The table lists the electron affinity and minimum direct gap of 8 films with (001) faces that contain oxygen. All values were calculated with LDA in GPAW 26.7.0. Before these calculations, the structures had been relaxed with PBEsol.

```json
[
  {"crystal": "SnO2(001)", "crystal structure": "P4_2/mnm", "film": "8.0 Å", "electron affinity (eV)": 6.3, "minimum direct gap (eV)": 0.5},
  {"crystal": "TiGe2O6(001)", "crystal structure": "C2", "film": "17.3 Å", "electron affinity (eV)": 5.0, "minimum direct gap (eV)": 3.7},
  {"crystal": "CaMgO4(001)", "crystal structure": "P2_1/c", "film": "7.7 Å", "electron affinity (eV)": 1.9, "minimum direct gap (eV)": 3.1},
  {"crystal": "Ga2O3(001)", "crystal structure": "C2/m", "film": "11.3 Å", "electron affinity (eV)": 6.0, "minimum direct gap (eV)": 1.1},
  {"crystal": "MgZnO2(001)", "crystal structure": "–", "film": "12 Å, Zn at the surface", "electron affinity (eV)": 5.0, "minimum direct gap (eV)": 1.2},
  {"crystal": "GeSnO4(001)", "crystal structure": "P2_1/c", "film": "7.6 Å", "electron affinity (eV)": 6.6, "minimum direct gap (eV)": 0.8},
  {"crystal": "SiO2(001)", "crystal structure": "P4_32_12", "film": "5.3 Å", "electron affinity (eV)": 4.6, "minimum direct gap (eV)": 3.4},
  {"crystal": "In2O3(001)", "crystal structure": "C2/c", "film": "10.6 Å", "electron affinity (eV)": 5.3, "minimum direct gap (eV)": 1.3}
]
```

The minimum direct gap and the electron affinity mostly move in opposite ways. A crystal with a larger minimum direct gap usually has a smaller electron affinity. Compare TiGe2O6(001) and CaMgO4(001). The minimum direct gap is larger for TiGe2O6(001), 3.7 eV against 3.1 eV. Still, the electron affinity of TiGe2O6(001) is larger, 5.0 eV against 1.9 eV. TiGe2O6(001) has the largest minimum direct gap in the table, 3.7 eV. The smallest minimum direct gap belongs to SnO2(001), with 0.5 eV.